**Table of lattice parameter b and volume per atom for crystals of space group P2/m that contain sulfur**

The table lists the lattice parameter b and volume per atom of 12 crystals of space group P2/m that contain sulfur. All values come from calculations with PBEsol in GPAW 26.7.0.

```
crystal       b (Å)  volume per atom (Å³)
MnCr3S4       3.340                 13.36
CoAsS         3.345                 14.56
LiNiSe2S2     3.621                 17.36
KYSO          3.700                 21.48
NiAgSe2S2     3.733                 18.27
Zn4Te2SeS     3.772                 19.72
MgInS2I       3.789                 26.18
Cd3SeS2       3.862                 20.47
Ge8Se5S3      3.869                 20.53
PtSnTe2S2     3.903                 24.10
CdGeSn4Se3S3  4.056                 23.53
Sn6SeS5       4.087                 24.01
```

No crystal here exceeds Sn6SeS5 in lattice parameter b (4.087 Å), and none falls below MnCr3S4 (3.340 Å). The volume per atom and the lattice parameter b mostly rise together: a larger volume per atom usually comes with a larger lattice parameter b. MgInS2I runs against this trend. Its volume per atom is larger than that of CdGeSn4Se3S3 (26.18 Å³ against 23.53 Å³), yet its lattice parameter b is smaller (3.789 Å against 4.056 Å). The mean lattice parameter b is 4.015 Å for the 3 crystals that contain tin and 3.670 Å for all other entries.